Crystals that contain silicon and their band gaps

For 8 crystals that contain silicon, the band gaps were calculated with PBEsol using GPAW with local orbitals and are given below. The structures used had been relaxed beforehand with PBE. The mean atomic mass listed in the table is obtained from the formula alone.

| crystal | band gap (eV) | mean atomic mass (u) |
|---|---|---|
| TiSi2C3 (P6_3mc) | 1.09 | 23 |
| SiC (zinc blende) | 1.28 | 20 |
| HfSi2C3 (P6_3mc) | 0.87 | 45 |
| SiGe7Pb4 (P3m1) | 0.00 | 114 |
| CoPtSi2 (P2_1) | 0.00 | 78 |
| Si2Pb (P-6m2) | 0.00 | 88 |
| SiGeSn2O8 (C2) | 2.58 | 39 |
| CoAuSi2 (Pmn2_1) | 0.00 | 78 |

In most cases, the band gap is smaller where the mean atomic mass is higher. The tendency is not followed by SiGeSn2O8 and TiSi2C3. Although the mean atomic mass of SiGeSn2O8 is higher (39 u against 23 u), its band gap is larger than that of TiSi2C3 (2.58 eV against 1.09 eV).